## Debye temperature, longitudinal speed of sound and shear modulus of crystals that contain nitrogen from calculation

Here we gather the calculated Debye temperature, longitudinal speed of sound and shear modulus of 14 crystals that contain nitrogen. Every value was obtained with SevenNet-0 using SevenNet 0.13.0.

| crystal | elastic Debye temperature (K) | longitudinal speed of sound (km/s) | shear modulus (GPa) |
|---|---|---|---|
| Ti2SN2 (Cmc2_1) | 282.7 | 3.7 | 14 |
| GaInAsN (I2_12_12_1) | 220.6 | 3.9 | 18 |
| Ga6P5N (C222) | 332.2 | 5.2 | 30 |
| Ga4PN3 (P-43m) | 387.6 | 5.3 | 41 |
| ScInN2 (Pmn2_1) | 404.2 | 6.1 | 46 |
| ScAl2N3 (I-4m2) | 672.0 | 9.2 | 69 |
| YSc2InN4 (C2/m) | 555.6 | 7.1 | 87 |
| Al3Ga4InN8 (Cm) | 606.6 | 7.6 | 89 |
| Zr2Hf2NbN5 (C2/m) | 456.8 | 6.5 | 95 |
| Lu3Si5N9O (Pbcm) | 581.0 | 7.0 | 101 |
| TiWN (P3m1) | 442.9 | 6.1 | 105 |
| HfTi2N3 (Immm) | 570.0 | 7.2 | 117 |
| Sc4AlGaN6 (P4/mmm) | 792.4 | 9.4 | 129 |
| HfTaNbN3 (Amm2) | 500.7 | 6.3 | 138 |

The Debye temperature ranges from 220.6 K for GaInAsN up to 792.4 K for Sc4AlGaN6, so these two crystals mark the lowest and the highest Debye temperature in the table. If we order the crystals by Debye temperature, we see that those with a higher Debye temperature mostly also have a higher longitudinal speed of sound, though not in every case. A counterexample is provided by Ti2SN2, whose Debye temperature of 282.7 K is higher than the 220.6 K of GaInAsN, while its longitudinal speed of sound (3.7 km/s) is nevertheless lower than the 3.9 km/s of GaInAsN. Among the crystals in the table, 3 contain aluminium. Their mean Debye temperature is 690.3 K, whereas the mean for the others is 430.4 K.